The following table gives the calculated minimum direct gap and ionisation energy for each of 12 films that contain gallium. All values were obtained with MS2 in GPAW 26.7.0. It should be mentioned that the crystal structures had been relaxed with PBEsol before these values were calculated.

```
crystal	crystal structure	film	minimum direct gap (eV)	ionisation energy (eV)
GaIn3As2P2(010)	Cm	8.3 Å	1.49	5.280
GaAs(110)	zinc blende	4.0 Å	1.92	5.380
GaAlAs2(010)	Cm	6.0 Å	0.56	5.394
AlGaAsP(010)	Pmc2_1	20.4 Å	1.60	5.419
Ga3InP4(010)	Cm	9.8 Å	1.60	5.515
GaP(110)	zinc blende	17.3 Å	2.00	5.569
GaIn2N3(110)	–	11 Å, Ga at the surface	0.48	5.659
Al2GaP3(11-20)	P3m1	5.8 Å	0.76	5.790
GaAlP2(11-20)	R3m	11.6 Å	1.92	5.829
GaN(110)	–	11 Å, Ga at the surface	1.78	5.906
Al4GaP5(100)	I-4	4.3 Å	0.89	5.947
Al2Ga2GeO8(001)	C2/m	15.2 Å	1.79	6.933
```

In this table, the ionisation energy and the minimum direct gap show no clear relation to each other.